Calculations with PET-OMAD-S in UPET gave the lattice parameter a, maximum zone-centre phonon frequency without LO shift and minimum optical phonon frequency shown here. The table contains 11 crystals of space group Pmmm that contain tin.

\begin{tabular}{lrrr}
\hline
crystal & a (Å) & max. phonon at Γ, no LO shift (cm⁻¹) & min. optical phonon at Γ (cm⁻¹) \\
\hline
MoSnO4F2 & 3.81 & 926.14 & -185.8 \\
Pt3SnS4 & 3.44 & 447.26 & -48.3 \\
Pt10Si2SnPb & 3.96 & 367.46 & 55.3 \\
LiLaSnP2 & 4.05 & 321.57 & 25.5 \\
CoCuAgSn & 3.56 & 219.09 & 86.6 \\
Ta2ZnSn & 2.90 & 205.58 & 13.9 \\
SnPb3Se2S2 & 4.22 & 188.07 & -68.6 \\
Sn6Te3SeS2 & 4.29 & 164.40 & -102.1 \\
Sn3Pb3Te5S & 4.43 & 139.14 & -67.7 \\
Sn8Te7S & 4.39 & 136.37 & -57.1 \\
CsSnI2Cl & 4.50 & 115.83 & -44.0 \\
\hline
\end{tabular}

The largest value of the lattice parameter a is 4.50 Å, for CsSnI2Cl. The smallest is 2.90 Å, for Ta2ZnSn. A higher maximum zone-centre phonon frequency without LO shift tends to go with a smaller lattice parameter a. The rule does not hold for every pair. Against the trend, the lattice parameter a of MoSnO4F2 is larger than that of Ta2ZnSn, at 3.81 Å against 2.90 Å. This holds although the maximum zone-centre phonon frequency without LO shift of MoSnO4F2 is higher, at 926.14 cm⁻¹ against 205.58 cm⁻¹. The comparison of Pt10Si2SnPb with CoCuAgSn gives another counterexample. For maximum zone-centre phonon frequency without LO shift, the values are 367.46 cm⁻¹ for Pt10Si2SnPb and 219.09 cm⁻¹ for CoCuAgSn, so the maximum zone-centre phonon frequency without LO shift of Pt10Si2SnPb is higher. For lattice parameter a, the values are 3.96 Å for Pt10Si2SnPb and 3.56 Å for CoCuAgSn, so the lattice parameter a of Pt10Si2SnPb is larger. The mean lattice parameter a is 4.37 Å for the 3 crystals that contain tellurium. It is 3.80 Å for the remaining crystals.

A structure with an imaginary phonon frequency is not stable in that form. In the table, such frequencies appear with a negative sign.